Crystals of four elements: band gap and effective electron mass

Calculations with PBE+D3(BJ) in Quantum ESPRESSO 7.5 provided the band gap and effective electron mass of 12 crystals of four elements, which are summarized in the table below. Before these calculations, all structures were relaxed with PBEsol. The mean atomic mass listed in the table is not a calculated result. It follows directly from the chemical formula.

| crystal | structure | band gap (eV) | electron mass (mₑ) | mean atomic mass (u) |
|---|---|---|---|---|
| Si6GeSnO16 | C2 | 4.02 | 0.881 | 25.7 |
| Si2GeSnO8 | P-4m2 | 3.40 | 0.544 | 31.3 |
| Cs2NaGaCl6 | R-3m | 3.33 | 0.771 | 57.1 |
| Ga2SiGeO7 | Cm | 2.87 | 0.330 | 32.0 |
| KLaSi2O6 | Pmn2_1 | 2.86 | 0.557 | 33.0 |
| AlGa2InO6 | R3 | 2.76 | 0.257 | 37.7 |
| RbK3Na4Te4 | P-43m | 2.08 | 0.260 | 67.1 |
| Rb3KNa4Te4 | P-43m | 2.00 | 0.262 | 74.8 |
| Al6SbAs3P2 | P31m | 1.66 | 0.312 | 47.5 |
| NaBiSeS | R3m | 1.33 | 0.202 | 85.8 |
| Al6BiSbAs4 | C222 | 0.91 | 0.103 | 66.0 |
| Sr6SbPN2 | P4/mmm | 0.34 | 0.230 | 70.6 |

When the crystals are compared pairwise, the one with the larger band gap mostly has the larger effective electron mass too. Not every pair follows the rule. For AlGa2InO6 the band gap is 2.76 eV and for Al6SbAs3P2 it is 1.66 eV, yet the effective electron mass of AlGa2InO6 (0.257 mₑ) is smaller than that of Al6SbAs3P2 (0.312 mₑ).

Crystals that contain silicon, of which there are 4, show a mean effective electron mass of 0.578 mₑ, while the other crystals average 0.300 mₑ. Of all entries, Al6BiSbAs4 shows the smallest effective electron mass, 0.103 mₑ, and Si6GeSnO16 the largest, 0.881 mₑ.

It is common for PBE+D3(BJ) to give band gaps that are smaller than those measured. The results here do not indicate whether every crystal listed can be made. Several may exist only on paper.